Table of mean nearest-neighbour distance, density of states near the Fermi level, surface energy and work function for films with (110) faces that contain ruthenium

Calculations with PBEsol, carried out in GPAW, yielded the mean nearest-neighbour distance, density of states near the Fermi level, surface energy and work function of the 10 films with (110) faces that contain ruthenium shown in the table.

\begin{tabular}{lrrrrrr}
\hline
crystal & crystal structure & film & mean nearest-neighbour distance (Å) & DOS within 0.2 eV of the Fermi level (states/eV per atom) & surface energy (J/m²) & work function (eV) \\
\hline
ScRu(110) & CsCl type & 13.4 Å & 2.711 & 0.85 & 2.032 & 4.220 \\
TiNbRu2(110) & Heusler & 8.7 Å & 2.595 & 0.72 & 2.372 & 4.532 \\
AlRu2Mo(110) & Heusler & 6.4 Å & 2.559 & 0.70 & 2.461 & 4.750 \\
TaAlRu2(110) & P4/mmm & 6.5 Å & 2.590 & 0.76 & 2.708 & 4.760 \\
ZnRu2Si(110) & P4/mmm & 8.2 Å & 2.492 & 1.03 & 2.204 & 4.819 \\
Ru2SiGe(110) & P4/mmm & 8.3 Å & 2.501 & 0.48 & 1.728 & 4.904 \\
CoRuSiGe(110) & P4mm & 4.4 Å & 2.344 & 1.15 & 1.485 & 4.916 \\
AlGaIrRu(110) & P4mm & 8.5 Å & 2.550 & 0.75 & 2.223 & 4.938 \\
NiRu(110) & P4/mmm & 9.0 Å & 2.497 & 1.54 & 2.936 & 4.976 \\
RuSi(110) & CsCl type & 8.2 Å & 2.475 & 0.49 & 1.938 & 4.993 \\
\hline
\end{tabular}

A general tendency is observed for the mean nearest-neighbour distance to fall as the work function rises. One departure is seen for AlGaIrRu(110), whose work function of 4.938 eV is larger than the 4.819 eV of ZnRu2Si(110), while its mean nearest-neighbour distance of 2.550 Å is larger than the 2.492 Å of ZnRu2Si(110). The 4 crystals that contain silicon have a mean work function of 4.908 eV, against 4.696 eV for the remaining ones.